### Elastic constant C11 and Poisson's ratio of crystals of space group P4/mmm

The table lists elastic constant C11 and Poisson's ratio for 12 crystals of space group P4/mmm. All values were calculated at the PBEsol level with the unnamed plane-wave code.

```
crystal	C11 (GPa)	Poisson's ratio
GaAlAs2	122.3	0.38
TiNb2Al	174.1	0.37
La2CuAu	92.2	0.36
TaAlCu2	225.7	0.31
CdGeSe2	116.9	0.28
Ti2Al5Mo	176.8	0.28
BaSn2PbO6	285.4	0.26
Ba2ZrSnO6	301.4	0.25
Ta2NbVC4	713.1	0.23
TaAlC2	532.7	0.23
TiAl6W	222.3	0.20
Lu5Y2GaN8	360.9	0.20
```

Where the Poisson's ratio is higher, the elastic constant C11 is usually lower. Ba2ZrSnO6 breaks the pattern when set beside TiAl6W. Its Poisson's ratio is higher (0.25 against 0.20). Its elastic constant C11, however, is higher (301.4 GPa against 222.3 GPa).